What follows are the calculated minimum direct gaps of 8 crystals of space group P4/mmm. The method was HSE06@PBE, and the program was GPAW. Before these calculations, the structures had already been relaxed with PBEsol. The mean atomic mass comes from the formula alone, not from the calculations.

| crystal | mean atomic mass (u) | minimum direct gap (eV) |
|---|---|---|
| RbNaMgF4 | 29.82 | 7.32 |
| CaZr2SnO6 | 43.72 | 4.05 |
| BaHfAl2O6 | 46.58 | 4.37 |
| ZrHfGe2O6 | 51.10 | 2.81 |
| ZrHfSn2O6 | 60.31 | 2.74 |
| ZrHfPb2O6 | 78.01 | 3.51 |
| CsNaPb2Cl6 | 78.30 | 2.54 |
| Rb2SnPbI6 | 125.82 | 1.00 |

Of all the crystals here, RbNaMgF4 has the largest minimum direct gap, at 7.32 eV. Rb2SnPbI6 has the smallest, at 1.00 eV. The mean atomic mass and the minimum direct gap mostly pull in opposite directions. A higher mean atomic mass usually comes with a smaller minimum direct gap. Compare BaHfAl2O6 with CaZr2SnO6. The mean atomic mass is 46.58 u for BaHfAl2O6 and 43.72 u for CaZr2SnO6. The minimum direct gap is 4.37 eV for BaHfAl2O6 and 4.05 eV for CaZr2SnO6. So BaHfAl2O6 has the higher mean atomic mass but the larger minimum direct gap. In ZrHfGe2O6 2.81 eV, ZrHfSn2O6 2.74 eV, ZrHfPb2O6 3.51 eV, a single element moves down its group. The minimum direct gap follows no steady trend along the way.